Calculations with PET-OMAD-S in UPET 0.3.1 provide the density and mean nearest-neighbour distance of 7 crystals of space group P6_3mc that contain oxygen, which are set out in the table below. The mean atomic mass listed in the table is not a result of the calculations but follows directly from the chemical formula.

| crystal | density (g/cm³) | mean atomic mass (u) | mean nearest-neighbour distance (Å) |
|---|---|---|---|
| AlPO4 | 1.90 | 20.33 | 1.563 |
| Mg2Ni3O8 | 4.60 | 27.13 | 1.878 |
| MgZn2O3 | 4.74 | 33.84 | 1.972 |
| Ba3BPO7 | 4.91 | 47.15 | 1.777 |
| LiCoO2 | 5.09 | 24.47 | 1.939 |
| Mg2Pd3O8 | 5.72 | 38.14 | 1.982 |
| Mg2Pt3O8 | 8.59 | 58.60 | 2.001 |

- Within this set, Mg2Pt3O8 has the highest density, at 8.59 g/cm³, whereas AlPO4 has the lowest density, at 1.90 g/cm³.
- In most cases, a crystal whose mean nearest-neighbour distance is larger than that of another also has the higher density of the two, though some pairs depart from this pattern.
- The comparison between Mg2Ni3O8 and Ba3BPO7 does not fit this picture. The mean nearest-neighbour distance of Mg2Ni3O8 is 1.878 Å, larger than the 1.777 Å of Ba3BPO7, but the density of Mg2Ni3O8 is lower, at 4.60 g/cm³ compared with 4.91 g/cm³.
- The series Mg2Ni3O8 4.60 g/cm³, Mg2Pd3O8 5.72 g/cm³, Mg2Pt3O8 8.59 g/cm³ replaces one element by its heavier counterparts in the same group, and with each replacement the density increases.